Below are mean nearest-neighbour distance and band gap of 8 crystals that contain yttrium. None of the values is measured. They were computed in SIESTA 5.4.2 with optB88-vdW. Mean atomic mass is derived from the formula. It is not an output of the calculations.

| crystal | structure | mean atomic mass (u) | mean nearest-neighbour distance (Å) | band gap (eV) |
|---|---|---|---|---|
| YScAl2O6 | P-3m1 | 28.4 | 1.943 | 3.927 |
| LaYO3 | P-3m1 | 55.2 | 2.366 | 3.482 |
| YTaBr7Cl | P1 | 86.5 | 2.545 | 1.297 |
| YTaIBr7 | P1 | 95.6 | 2.586 | 1.073 |
| Y3C2Br | P-3m1 | 61.8 | 2.567 | 0.270 |
| YS | rock salt | 60.5 | 2.766 | 0.000 |
| YScIr4 | F-43m | 150.5 | 2.798 | 0.000 |
| YPb3 | Cu3Au type | 177.6 | 3.471 | 0.000 |

Sorting by mean nearest-neighbour distance roughly reverses the order by band gap. The crystals with a larger mean nearest-neighbour distance mostly show a smaller band gap. The trend fails for YTaIBr7 and Y3C2Br. By mean nearest-neighbour distance, YTaIBr7 is ahead: 2.586 Å against 2.567 Å. By band gap, the result is larger for YTaIBr7: 1.073 eV against 0.270 eV.